**The band gaps of crystals that contain chlorine**

Calculations with PBE in GPAW gave the band gaps of 11 crystals that contain chlorine. These values are collected in the table. The structures used here come from an earlier relaxation with LDA. The mean atomic mass was worked out from the formula. The calculations did not produce it.

| crystal | structure | mean atomic mass (u) | band gap (eV) |
|---|---|---|---|
| Li6CdCl8 | Fm-3m | 29 | 4.29 |
| Cs2TiBrCl5 | I4mm | 63 | 1.83 |
| Li2PCl5 | I4/m | 28 | 0.50 |
| ZrClF | P6_3/mmc | 49 | 0.00 |
| KCl | CsCl type | 37 | 5.56 |
| Os2P2NCl | Pc | 82 | 0.21 |
| Rb4Ca3CdCl12 | Im-3m | 50 | 4.73 |
| Zr2HfWCl12 | R-3m | 61 | 0.00 |
| ZrTiCl2F2 | P-6m2 | 41 | 0.00 |
| CsCl | CsCl type | 84 | 5.26 |
| Tl2TeCl6 | Fm-3m | 83 | 2.22 |

The table shows no clear relation between the band gap and the mean atomic mass. Split the table in two. The 3 crystals that contain zirconium average 0.00 eV in band gap. The others average 3.08 eV.

Measured band gaps are usually larger than those from PBE.